This table holds calculated values of the density and Young's modulus for 13 crystals that contain nitrogen, obtained with PET-OMat-S in UPET. The formula fixes the mean atomic mass, so this column does not depend on the calculations.

| crystal | density (g/cm³) | Young's modulus (GPa) | mean atomic mass (u) |
|---|---|---|---|
| Mn8N (Fm-3m) | 7.9 | 243.67 | 50 |
| AlInB4P3N3 (Cm) | 3.9 | 233.59 | 27 |
| Zn2GeSnN4 (Pc) | 6.1 | 195.31 | 47 |
| ZrHf2Sn3N8 (C2/m) | 8.0 | 240.75 | 65 |
| Ga5P4N (Imm2) | 4.3 | 135.00 | 49 |
| Zr2HfCN2 (C2/m) | 9.0 | 367.30 | 67 |
| GeSn5N8 (R-3m) | 7.1 | 247.41 | 56 |
| AlGaSbN (Pmm2) | 5.1 | 66.97 | 58 |
| AlGaInN3 (P2_1) | 5.6 | 230.83 | 42 |
| ZnRu3N (Pm-3m) | 9.9 | 302.98 | 77 |
| Ga3InSb2N6 (P31m) | 6.1 | 64.93 | 54 |
| Y3Te3N (P-62m) | 5.5 | 57.65 | 95 |
| Hf2Ti2C3N (R-3m) | 9.3 | 411.60 | 63 |

The Young's modulus is highest for Hf2Ti2C3N, at 411.60 GPa, and lowest for Y3Te3N, at 57.65 GPa. The Young's modulus and the density largely go together: a higher Young's modulus usually comes with a higher density. AlInB4P3N3 and Ga3InSb2N6 go against this tendency: AlInB4P3N3 has the higher Young's modulus (233.59 GPa against 64.93 GPa), yet its density is lower (3.9 g/cm³ against 6.1 g/cm³). Of the crystals in the table, 3 contain hafnium. Their mean Young's modulus is 339.88 GPa, that of the others 177.83 GPa. The calculations do not establish that all of these crystals can be made. Several of them exist only in theory.